**Table of crystals that contain bromine with mean nearest-neighbour distance and minimum direct gap**

Each row of the table is one of 8 crystals that contain bromine. The columns give the mean nearest-neighbour distance and minimum direct gap. These are results of r2SCAN+SOC calculations in the unnamed code.

| crystal | mean nearest-neighbour distance (Å) | minimum direct gap (eV) |
|---|---|---|
| KAgPdBr4 (Pmmm) | 2.68 | 1.12 |
| CsKPdBr4 (Pmmm) | 2.78 | 1.46 |
| Cs2SnBr6 (Fm-3m) | 2.91 | 1.73 |
| WPb3BrClO5 (Cmcm) | 2.24 | 2.79 |
| Cs2YCuBr6 (Fm-3m) | 2.94 | 2.82 |
| Cs2YInBr6 (Fm-3m) | 3.10 | 3.13 |
| Cs2YAgBr6 (Fm-3m) | 3.03 | 4.18 |
| Cs2NaYBr6 (Fm-3m) | 3.04 | 4.61 |

- Cs2NaYBr6 has the largest minimum direct gap, with 4.61 eV. KAgPdBr4 has the smallest, with 1.12 eV.
- The mean nearest-neighbour distance and the minimum direct gap tend to rise together. There may be exceptions.
- An exception is CsKPdBr4. Its mean nearest-neighbour distance of 2.78 Å is larger than the 2.24 Å of WPb3BrClO5. Its minimum direct gap of 1.46 eV is smaller than the 2.79 eV of WPb3BrClO5.